## Crystals of space group I-4 and their elastic constant C13 and formation energy

This table presents the elastic constant C13 and formation energy of 14 crystals of space group I-4. The values were computed with PET-OMAD-S using UPET.

```
crystal,C13 (GPa),formation energy (eV/atom)
NaGaSnS4,16.47,-0.7015
AlHgBiTe4,18.60,-0.1689
In2HgTe4,18.84,-0.2550
GaInCdTe4,21.05,-0.3262
Al2HgTe4,23.75,-0.3362
Ga2HgTe4,24.21,-0.2602
ZnHgSnSe4,24.88,-0.3755
AlAgSiSe4,30.99,-0.5119
GaAuSnS4,31.44,-0.3825
GaIn2SbAs4,43.67,-0.0071
LiIn2CuS4,46.59,-0.7282
VInHg2As4,55.68,0.0916
AlGa4P5,59.30,-0.4339
GaCu2BS4,79.53,-0.5136
```

Within this set, the formation energy does not follow the elastic constant C13 in any recognizable way. The 4 crystals that contain sulfur have a mean formation energy of -0.5815 eV/atom, compared with -0.2583 eV/atom for the others. Along the series Al2HgTe4 -0.3362 eV/atom, Ga2HgTe4 -0.2602 eV/atom, In2HgTe4 -0.2550 eV/atom, which differ only in one element from the same group, the formation energy becomes larger at each step. Among the crystals in the table, VInHg2As4 has the highest formation energy, at 0.0916 eV/atom, while LiIn2CuS4 has the lowest, at -0.7282 eV/atom.